## Results for films with (100) faces: density of states near the Fermi level and work function

This entry records the density of states near the Fermi level and work function of 14 films with (100) faces. The values came from RPBE calculations run in GPAW 26.7.0. The crystal structures had been relaxed with PBE before these calculations.

```
crystal,crystal structure,film,DOS within 0.2 eV of the Fermi level (states/eV per atom),work function (eV)
WMoSi2As2(100),–,"8 Å, As at the surface",0.745,4.7
WMoSi4(100),–,"8 Å, Si at the surface",0.543,4.4
NiPdSiGe(100),Pmn2_1,7.0 Å,0.383,4.4
Co2Cu(100),C2/m,9.0 Å,0.937,4.3
WMoSi2Ge2(100),–,"8 Å, Ge at the surface",0.585,4.3
Si2Ge3Sn6Pb(100),C2,19.9 Å,0.176,4.3
HfSi(100),NiAs type,9.4 Å,0.488,4.2
In2BiAs(100),–,"10 Å, As at the surface",0.294,4.1
HfSiTe(100),P4/nmm,9.1 Å,0.547,4.0
TiGe2(100),Fddd,3.8 Å,0.659,4.0
In2BiSb(100),–,"10 Å, Sb at the surface",0.341,3.9
ZrTiSi2(100),Pmn2_1,5.6 Å,0.530,3.8
Al2WMoSi2(100),–,"8 Å, Al at the surface",0.768,3.2
TiSi(100),Pnma,16.3 Å,0.510,2.8
```

The work function was largest for WMoSi2As2(100) (4.7 eV) and smallest for TiSi(100) (2.8 eV). Across these crystals, the density of states near the Fermi level showed no clear dependence on the work function. Averaged over the 3 crystals that contain titanium, the work function was 3.5 eV, against 4.2 eV for the rest.